### Crystals of four elements: minimum direct gaps

The entries in the table are the minimum direct gaps of 11 crystals of four elements, computed with PBE in GPAW. Unlike the other columns, the mean atomic mass needs no calculation. It is fixed by the formula alone.

```
crystal      structure  minimum direct gap (eV)  mean atomic mass (u)
ZrHfNi2Sn2         R3m                    0.915                104.09
CsCaI2Cl        P4/mmm                    4.181                 92.45
Sc2GeTe2Se2      I-4m2                    0.516                 82.24
TiSnPb2O6        Fm-3m                    2.525                 67.70
Zn4Cd4SeS7        P3m1                    1.146                 63.41
Y4AsClO4          C2/m                    0.431                 53.00
NaLiTa2O6           R3                    3.190                 48.78
AlGaIn2N4         P3m1                    0.421                 47.80
NaLiBi2F12        R-3m                    2.360                 42.24
TaNbAl2O8          I-4                    3.061                 37.98
ScTaAl2O7         Cmmm                    2.089                 35.62
```

No clear trend links the mean atomic mass to the minimum direct gap among the entries listed. The largest minimum direct gap in the table belongs to CsCaI2Cl (4.181 eV), the smallest to AlGaIn2N4 (0.421 eV).